Crystals of space group Pm-3m: calculated density, maximum atomic spin moment, formation energy and volume per atom

This table summarises the density, maximum atomic spin moment, formation energy and volume per atom of 8 crystals of space group Pm-3m. Each value comes from a PBEsol calculation run in VASP.

| crystal | density (g/cm³) | max. spin moment of an atom (μB) | formation energy (eV/atom) | volume per atom (Å³) |
|---|---|---|---|---|
| Mg3MnO4 | 4.114 | 4.2 | -2.42 | 9.7 |
| Mg3VO4 | 4.150 | 2.4 | -2.52 | 9.4 |
| Ti3VN4 | 5.713 | 0.5 | -1.76 | 9.1 |
| AlFe3C | 6.702 | 1.0 | -0.24 | 10.2 |
| Li3IrN | 6.918 | 0.9 | 0.48 | 10.9 |
| CdCo3O4 | 7.119 | 2.6 | -0.52 | 10.3 |
| Nd3InN | 8.011 | 3.1 | -0.89 | 23.3 |
| Ni4N | 8.321 | 0.6 | 0.02 | 9.9 |

Sorting the table by density shows the formation energy generally increasing as well, with some exceptions. For Nd3InN and AlFe3C the pattern is reversed: Nd3InN has the higher density (8.011 g/cm³ vs 6.702 g/cm³) but the lower formation energy (-0.89 eV/atom vs -0.24 eV/atom).